Listed below are 16 crystals of space group I-4m2 together with their elastic constant C13, volume per atom and elastic constant C33. These values were obtained from calculations with PBE performed in VASP.

\begin{tabular}{lrrr}
\hline
crystal & C13 (GPa) & volume per atom (Å³) & C33 (GPa) \\
\hline
Cd5Te2SeS2 & 37.5 & 30.6 & 52.97 \\
AlB2PN2 & 126.7 & 9.5 & 389.00 \\
Si4GeC5 & 122.4 & 10.8 & 364.74 \\
Ga3BiAs2 & 34.5 & 26.8 & 77.92 \\
AlIn2As3 & 40.9 & 27.4 & 79.21 \\
Zr2TiSiO8 & 134.8 & 11.9 & 398.91 \\
TaSi2BiO8 & 123.8 & 11.8 & 439.15 \\
LuNbSi2O8 & 128.8 & 11.0 & 447.47 \\
In5As2P3 & 41.8 & 27.7 & 79.13 \\
Zr2SiSnO8 & 131.5 & 12.4 & 389.48 \\
Sc2AlN3 & 131.6 & 13.3 & 198.89 \\
TiWO4 & 44.5 & 11.3 & 220.83 \\
GeSnO4 & 113.1 & 12.6 & 214.86 \\
Zn3Te2S & 39.4 & 26.2 & 69.09 \\
ZrNiMoSi2 & 147.1 & 15.4 & 262.18 \\
RbMg2AsS & 15.7 & 31.1 & 70.98 \\
\hline
\end{tabular}

The volume per atom and the elastic constant C33 tended to move in opposite directions: where the volume per atom was larger, the elastic constant C33 was usually lower. This did not hold for Zr2TiSiO8 and Si4GeC5. The volume per atom of Zr2TiSiO8, 11.9 Å³, exceeded that of Si4GeC5, 10.8 Å³, but the elastic constant C33 of Zr2TiSiO8 was higher, at 398.91 GPa against 364.74 GPa. Among the crystals in the table, 3 contain sulfur. Their mean volume per atom was 29.3 Å³, while that of the others was 15.5 Å³.